Electronic permittivity, formation energy and volume per atom of crystals that contain zirconium

The rows hold 9 crystals that contain zirconium. Their electronic permittivity, formation energy and volume per atom are calculated values, obtained with PBEsol in the unnamed code. The mean atomic mass is not a calculated result. It follows from the formula.

| crystal | structure | electronic relative permittivity | mean atomic mass (u) | formation energy (eV/atom) | volume per atom (Å³) |
|---|---|---|---|---|---|
| ZrSi2N4 | R3m | 7.959 | 29.1 | −1.0199 | 10.369 |
| ZrTiO4 | Pmma | 5.493 | 33.8 | −3.2796 | 12.739 |
| Zr2HfSi3N8 | P1 | 7.035 | 39.8 | −1.2140 | 11.605 |
| BaCaZr2O6 | Amm2 | 4.681 | 45.6 | −3.3071 | 14.302 |
| ZrIn2F6 | C2/m | 3.340 | 48.3 | −2.7952 | 19.081 |
| Ba2ZrTiO6 | Amm2 | 5.206 | 51.0 | −3.2978 | 13.801 |
| BaZrO3 | I4/mcm | 4.942 | 55.3 | −3.3821 | 14.573 |
| BaZr2PbO6 | Pmm2 | 5.470 | 62.3 | −2.9496 | 14.549 |
| BaZr2PbO6 | I-42m | 5.837 | 62.3 | −2.9478 | 14.248 |

The electronic permittivity of ZrSi2N4 is the highest here, at 7.959. That of ZrIn2F6 is the lowest, at 3.340. Sort the rows by electronic permittivity, and the volume per atom mostly falls. One exception is BaZrO3. Its electronic permittivity is higher than that of BaCaZr2O6, 4.942 against 4.681. Yet its volume per atom is larger, 14.573 Å³ against 14.302 Å³.